## Calculated values of density of states near the Fermi level, change in volume per atom and distance to the site's neighbours, point defects in crystals that contain molybdenum

This table collects calculated density of states near the Fermi level, change in volume per atom and distance to the site's neighbours for 7 point defects in crystals that contain molybdenum. The calculations used PBEsol and were carried out in Quantum ESPRESSO.

| crystal | crystal structure | defect | DOS within 0.4 eV of the Fermi level (states/eV per atom) | change in volume (%) | mean distance to neighbours (Å) |
|---|---|---|---|---|---|
| TiMo3 | Pm-3n | W-doped, cell of 32 atoms | 0.88 | 0.1 | 2.90 |
| Ti4Al3Mo | Cm | 25% Nb, −3% biaxial strain in the (100) plane | 0.85 | 0.4 | 2.92 |
| HfMo2 | cubic Laves | 25% Sc | 0.67 | 0.0 | 3.14 |
| Mo3Si | Pm-3n | 4.17% W | 0.48 | 0.1 | 2.82 |
| NbMoN2 | P-6m2 | Sn-doped, cell of 36 atoms | 0.39 | 2.2 | 2.35 |
| Ta3Mo3N4 | P4mm | 6.25% P | 0.35 | 2.3 | 2.33 |
| MoC | WC type | 5.56% Mn | 0.22 | −1.2 | 2.12 |

The largest and smallest values of change in volume per atom are found for Ta3Mo3N4 with 6.25% P (2.3 %) and MoC with 5.56% Mn (−1.2 %) respectively. In this set, the distance to the site's neighbours does not follow the change in volume per atom in any clear way.